A table of density and lattice parameter a for crystals of space group P3m1 that contain sulfur

The values in the table come from rev-vdW-DF2 calculations in Quantum ESPRESSO and give the density and lattice parameter a of 14 crystals of space group P3m1 that contain sulfur. Do not count the mean atomic mass among the results. You can work it out from the formula.

| crystal | density (g/cm³) | mean atomic mass (u) | a (Å) |
|---|---|---|---|
| W2SeS3 | 8.202 | 90.47 | 3.21 |
| Ta2NbReS8 | 6.531 | 74.79 | 3.31 |
| NbWSe2S2 | 6.936 | 83.13 | 3.31 |
| NbWSe3S | 7.307 | 90.95 | 3.34 |
| Nb2Mo2Se7S | 6.348 | 80.21 | 3.36 |
| PdWSeS3 | 6.756 | 77.57 | 3.39 |
| Ti2Re2Se7S | 6.999 | 87.75 | 3.41 |
| W4Te7S | 9.364 | 138.38 | 3.49 |
| GeSeS | 4.751 | 61.22 | 3.53 |
| Ti2Sn2Se7S | 5.313 | 76.50 | 3.69 |
| WSbS3 | 5.958 | 80.36 | 3.70 |
| GaInGe2S5 | 4.438 | 54.46 | 3.75 |
| Ge2SbAsS5 | 4.354 | 55.80 | 3.79 |
| In2Hg3S6 | 6.089 | 93.07 | 4.12 |

The density and the lattice parameter a tend to move in opposite directions in this table. A crystal with a higher density will most often have a smaller lattice parameter a. A few may break the pattern. Not every pair follows the trend. For W4Te7S the density is 9.364 g/cm³ and the lattice parameter a is 3.49 Å. For Ta2NbReS8 they are 6.531 g/cm³ and 3.31 Å. So W4Te7S has the higher density, but its lattice parameter a is larger. Split the table in two. The 8 crystals that contain selenium have a mean lattice parameter a of 3.40 Å. The others have a mean of 3.69 Å. Start with the extremes. In2Hg3S6 has the largest lattice parameter a in the table, at 4.12 Å. W2SeS3 has the smallest, at 3.21 Å.